I calculated the Young's modulus, density and Poisson's ratio of 9 crystals of space group P6_3mc with PET-OMat-S, using UPET 0.3.1, and collected the results in the table below.

```
crystal	Young's modulus (GPa)	density (g/cm³)	Poisson's ratio
LiCdSb	37	5.29	0.272
Ga4SbN3	68	5.91	0.378
LuScOs4	167	15.75	0.376
TiAlWC	278	8.33	0.232
LiFeN	88	3.97	0.303
K6ZnTe4	18	3.04	0.300
SnC	214	6.62	0.199
ScGa2N3	182	4.92	0.297
ReBC	456	13.22	0.291
```

On the whole, a higher Young's modulus goes with a higher density in this table. Against this tendency, the density of TiAlWC (8.33 g/cm³) is lower than that of LuScOs4 (15.75 g/cm³), although TiAlWC has a higher Young's modulus (278 GPa against 167 GPa). Of all the crystals here, LuScOs4 has the highest density (15.75 g/cm³) and K6ZnTe4 the lowest density (3.04 g/cm³).